Crystals of space group P4/mmm: mean nearest-neighbour distance and density

Take 11 crystals of space group P4/mmm. Their mean nearest-neighbour distance and density, as listed below, were obtained from MACE-MPA-0+D3(BJ) calculations in MACE 0.3.16. The mean atomic mass is not a calculated result. It follows directly from the formula.

| crystal | mean nearest-neighbour distance (Å) | density (g/cm³) | mean atomic mass (u) |
|---|---|---|---|
| Sr2SeS | 3.054 | 4.166 | 71.57 |
| K2PtBr4 | 2.739 | 4.104 | 84.70 |
| BaCa2SbN | 2.706 | 4.548 | 70.65 |
| LiAgCl2 | 2.684 | 3.950 | 46.43 |
| Cs2TaNbO6 | 2.238 | 7.428 | 63.57 |
| KScZr2O6 | 2.201 | 4.347 | 36.25 |
| KScHf2O6 | 2.172 | 6.722 | 53.70 |
| ScAlN2 | 2.149 | 4.154 | 24.99 |
| Ba2SrTi3O9 | 2.142 | 5.719 | 43.32 |
| MgZnO2 | 2.130 | 5.219 | 30.42 |
| Ca2TiSiO6 | 1.967 | 4.025 | 25.21 |

Sr2SeS has the largest mean nearest-neighbour distance here, 3.054 Å. Ca2TiSiO6 has the smallest, 1.967 Å. The mean nearest-neighbour distance and the mean atomic mass tend to move together. A larger mean nearest-neighbour distance usually comes with a higher mean atomic mass. There can be exceptions. Compare ScAlN2 with MgZnO2. The mean nearest-neighbour distance is 2.149 Å for ScAlN2 and 2.130 Å for MgZnO2. The mean atomic mass is 24.99 u for ScAlN2 and 30.42 u for MgZnO2. So here the trend breaks, since the mean atomic mass of ScAlN2 is lower. Cs2TaNbO6 and KScZr2O6 almost match in mean nearest-neighbour distance: 2.238 Å against 2.201 Å. In mean atomic mass they differ clearly: 63.57 u against 36.25 u.